I ran LDA calculations in VASP for 11 crystals that contain silicon, and the table gives the resulting minimum direct gaps. Before these calculations, the structures were relaxed with a different method, PBEsol. For clarity, the mean atomic mass is derived from the formula and is not a calculated result.

| crystal | structure | minimum direct gap (eV) | mean atomic mass (u) |
|---|---|---|---|
| Si2Ge | Cm | 0.37 | 43 |
| Si3Ge2 | C2/m | 0.73 | 46 |
| Si6GeC5 | R3 | 1.62 | 25 |
| ZrSiGe2O6 | Pmm2 | 2.25 | 36 |
| WSiO5 | I4mm | 1.68 | 42 |
| Si3Ge5 | P3m1 | 0.21 | 56 |
| Si2Ge | C2/m | 0.97 | 43 |
| Si5Ge2 | Cm | 0.60 | 41 |
| Si7Ge | R3m | 1.23 | 34 |
| SiO2 | Pna2_1 | 5.52 | 20 |
| SiO2 | P6_322 | 5.31 | 20 |

The minimum direct gap ranges from 0.21 eV for Si3Ge5 to 5.52 eV for SiO2 (Pna2_1). As a rule, though not without exceptions, a higher mean atomic mass goes together with a smaller minimum direct gap in this table. This does not hold for ZrSiGe2O6 and Si6GeC5. Although the mean atomic mass of ZrSiGe2O6 is higher (36 u compared with 25 u), its minimum direct gap is larger (2.25 eV compared with 1.62 eV). The 8 crystals that contain germanium have a mean minimum direct gap of 1.00 eV, against 4.17 eV for the others.